Each row of the table is one of 10 crystals of the WC type, and the columns give the density, lattice parameter c and mean nearest-neighbour distance. These values were obtained by calculation with PET-MAD-S 1.6 in UPET 0.3.1.

| crystal | density (g/cm³) | c (Å) | mean nearest-neighbour distance (Å) |
|---|---|---|---|
| HfTi | 9.3 | 4.87 | 3.02 |
| TiTa | 10.6 | 4.83 | 2.93 |
| TiV | 5.3 | 4.57 | 2.80 |
| AgAu | 14.4 | 4.83 | 2.90 |
| TiO | 5.5 | 2.81 | 2.14 |
| TiNb | 6.4 | 4.84 | 2.94 |
| NbAs | 8.0 | 3.51 | 2.63 |
| HfN | 13.6 | 2.91 | 2.29 |
| TiNi | 6.6 | 4.17 | 2.61 |
| PbC | 10.7 | 3.22 | 2.58 |

For mean nearest-neighbour distance, the table runs from 2.14 Å for TiO up to 3.02 Å for HfTi. As a rough rule, crystals with a larger lattice parameter c also tend to have a larger mean nearest-neighbour distance. Not every pair follows this rule. TiNi has a larger lattice parameter c than NbAs (4.17 Å against 3.51 Å), yet its mean nearest-neighbour distance is smaller: 2.61 Å against 2.63 Å. In TiV 2.80 Å, TiNb 2.94 Å, TiTa 2.93 Å, a single element moves down its group at each step, yet the mean nearest-neighbour distance goes up at some steps and down at others.